Calculated substitution energy and maximum gap near the Fermi level for point defects in crystals that contain sulfur

For 7 point defects in crystals that contain sulfur we calculated the substitution energy and maximum gap near the Fermi level with rVV10, using VASP 6.6.1, and the results are collected in the following table.

```json
[
  {"crystal": "Ge3SnSe3S", "crystal structure": "Pm", "defect": "Br-doped, cell of 32 atoms", "substitution energy (eV)": -0.02, "max. gap near the Fermi level (eV)": 0.8},
  {"crystal": "WS2", "crystal structure": "P6_3/mmc", "defect": "Nb-doped, cell of 24 atoms", "substitution energy (eV)": -0.82, "max. gap near the Fermi level (eV)": 0.7},
  {"crystal": "SnS2", "crystal structure": "P6_3mc", "defect": "Ca-doped, cell of 24 atoms", "substitution energy (eV)": -0.63, "max. gap near the Fermi level (eV)": 0.4},
  {"crystal": "W2Mo2TeS7", "crystal structure": "Cm", "defect": "P-doped, cell of 24 atoms", "substitution energy (eV)": 1.72, "max. gap near the Fermi level (eV)": 0.6},
  {"crystal": "W2SeS3", "crystal structure": "P3m1", "defect": "P-doped, cell of 24 atoms", "substitution energy (eV)": 1.65, "max. gap near the Fermi level (eV)": 0.7},
  {"crystal": "HfS2", "crystal structure": "CdI2 type", "defect": "Gd-doped, cell of 27 atoms", "substitution energy (eV)": 0.47, "max. gap near the Fermi level (eV)": 1.0},
  {"crystal": "Bi4Se3S3", "crystal structure": "Pm", "defect": "Pb-doped, cell of 40 atoms", "substitution energy (eV)": 0.45, "max. gap near the Fermi level (eV)": 1.1}
]
```

Of the crystals in the table, P-doped W2Mo2TeS7 has the highest substitution energy, at 1.72 eV, and Nb-doped WS2 has the lowest substitution energy, at -0.82 eV. The substitution energy does not follow the maximum gap near the Fermi level in any obvious direction for this set.

All defects are neutral, and their energies refer to atoms exchanged with the pure elements.